## Calculated Poisson's ratio, Young's modulus, longitudinal speed of sound and minimum optical phonon frequency of crystals that contain gallium

Values of Poisson's ratio, Young's modulus, longitudinal speed of sound and minimum optical phonon frequency are given for 12 crystals that contain gallium. All were obtained from PBEsol calculations performed with ABINIT.

| crystal | structure | Poisson's ratio | Young's modulus (GPa) | longitudinal speed of sound (km/s) | min. optical phonon at Γ (cm⁻¹) |
|---|---|---|---|---|---|
| ScAlGa2N4 | Cmmm | 0.228 | 374.54 | 8.6 | 141 |
| BaAlGa | P-6m2 | 0.233 | 63.72 | 4.1 | 86 |
| AlGaB2N4 | Cm | 0.238 | 407.90 | 10.5 | 188 |
| ScAlGaN3 | P3m1 | 0.240 | 357.05 | 8.9 | 134 |
| Ga2SbAs | P-4m2 | 0.249 | 87.72 | 4.4 | 61 |
| Ga6SbP5 | P3m1 | 0.264 | 106.17 | 5.4 | 36 |
| Al2GaPN2 | Cm | 0.264 | 201.18 | 8.1 | 154 |
| Al2GaSbP2 | Cm | 0.265 | 102.31 | 5.8 | 73 |
| Al2GaP2N | Cm | 0.269 | 151.68 | 7.5 | 116 |
| ScGa2InO6 | P-3m1 | 0.314 | 212.16 | 7.1 | 96 |
| NbGaO4 | P2/c | 0.329 | 209.54 | 7.2 | 135 |
| YGaN2 | P-4m2 | 0.389 | 91.27 | 5.8 | 162 |

Where the longitudinal speed of sound is higher, the minimum optical phonon frequency is mostly higher too. Contrary to this tendency, the minimum optical phonon frequency of ScAlGaN3 (134 cm⁻¹) is lower than that of YGaN2 (162 cm⁻¹), even though the longitudinal speed of sound of ScAlGaN3 (8.9 km/s) is higher than that of YGaN2 (5.8 km/s). The mean minimum optical phonon frequency is 57 cm⁻¹ for the 3 crystals that contain antimony and 135 cm⁻¹ for the rest.